**Calculated maximum shift of a host atom and defect formation energy of point defects in crystals that contain sulfur**

The following table gathers 9 point defects in crystals that contain sulfur, together with their maximum shift of a host atom and defect formation energy as calculated at the r2SCAN+rVV10 level in the unnamed code.

\begin{tabular}{lrrrr}
\hline
crystal & crystal structure & defect & max. shift of a host atom (Å) & defect formation energy (eV) \\
\hline
CdCu2SnS4 & I-42m & Cd vacancy, cell of 31 atoms & 0.189 & 2.282 \\
TaS2 & R3m & S vacancy (site 3 of 4), cell of 23 atoms & 0.078 & 3.524 \\
TaWSe2S2 & P3m1 & S interstitial, cell of 25 atoms & 1.274 & 1.582 \\
Mo4Se7S & P3m1 & Mo interstitial, cell of 37 atoms & 0.285 & 4.243 \\
TaWMo2S8 & Pmm2 & Ta-on-Mo antisite (site 1 of 2), cell of 24 atoms & 0.040 & -0.498 \\
NbMoS4 & P-6m2 & S vacancy (next to 3 Mo), cell of 23 atoms & 0.074 & 3.594 \\
Y2CS & R-3m & Cu interstitial, cell of 29 atoms & 0.226 & 2.311 \\
Rb4Ni3Pd3S8 & C2 & Ni-on-Pd antisite (site 3 of 3), cell of 36 atoms & 0.144 & -0.090 \\
TiSnS4 & P-3m1 & S vacancy (next to 3 Sn), cell of 23 atoms & 1.160 & 1.995 \\
\hline
\end{tabular}

For this set of crystals, the defect formation energy neither rises nor falls in any recognisable way with the maximum shift of a host atom.